**Crystals of space group P-6m2 that contain phosphorus, with calculated lattice parameter c and Fermi velocity**

Calculated data: lattice parameter c and Fermi velocity of 7 crystals of space group P-6m2 that contain phosphorus. Method: rev-vdW-DF2. Program: VASP 6.6.1.

<table>
<tr><th>crystal</th><th>c (Å)</th><th>mean Fermi velocity (×10⁵ m/s)</th></tr>
<tr><td>BeSiP2</td><td>5.329</td><td>6.452</td></tr>
<tr><td>TiBPN</td><td>5.174</td><td>5.479</td></tr>
<tr><td>AlP</td><td>6.033</td><td>4.006</td></tr>
<tr><td>HgSnPN</td><td>5.200</td><td>3.583</td></tr>
<tr><td>FeBPN</td><td>5.455</td><td>3.449</td></tr>
<tr><td>RuBPN</td><td>6.325</td><td>3.051</td></tr>
<tr><td>InBP2</td><td>7.072</td><td>3.048</td></tr>
</table>

For Fermi velocity, the top value is 6.452 ×10⁵ m/s, for BeSiP2. The bottom value is 3.048 ×10⁵ m/s, for InBP2. A larger lattice parameter c mostly goes with a lower Fermi velocity in this table.

Compare BeSiP2 with TiBPN. BeSiP2 has the larger lattice parameter c (5.329 Å against 5.174 Å), but its Fermi velocity is higher (6.452 ×10⁵ m/s against 5.479 ×10⁵ m/s). Compare TiBPN with HgSnPN. Lattice parameter c: 5.174 Å and 5.200 Å, nearly the same. Fermi velocity: 5.479 ×10⁵ m/s and 3.583 ×10⁵ m/s, clearly different.

These calculations do not show whether all of these crystals can be made. Some exist only on paper.